Computed volume per atom and elastic constant C12 for crystals of space group P-3m1

The table gives the volume per atom and elastic constant C12 calculated for 12 crystals of space group P-3m1. The calculations were performed with UPET 0.3.1 at the PET-OMat-S level.

```
crystal   volume per atom (Å³)  C12 (GPa)
Cs3As2I9                  46.1       4.25
GePb2                     36.6      22.04
Rb3BrCl2                  33.8       9.25
Sr2MgS3                   24.3      39.14
CrCuTe2                   21.6      52.94
Hf4BS2N                   15.2      90.98
Hf2Ti4CN                  15.2     113.00
Ti3Cu2Mo                  14.9     122.11
Al3Co2                    13.7      94.40
Al2Co                     13.6     102.72
CrNiP2                    12.6     128.21
HfTi2N3                   10.4     141.12
```

On the whole, crystals with a larger volume per atom are found to have a lower elastic constant C12. Contrary to this tendency, Hf2Ti4CN has a larger volume per atom than Al3Co2 (15.2 Å³ against 13.7 Å³), while its elastic constant C12 is higher (113.00 GPa against 94.40 GPa). Averaged over the 3 crystals that contain titanium, the elastic constant C12 is 125.41 GPa. For the rest of the table, the average is 60.44 GPa. Among the crystals considered, HfTi2N3 has the highest elastic constant C12, at 141.12 GPa, while the lowest elastic constant C12, 4.25 GPa, is obtained for Cs3As2I9.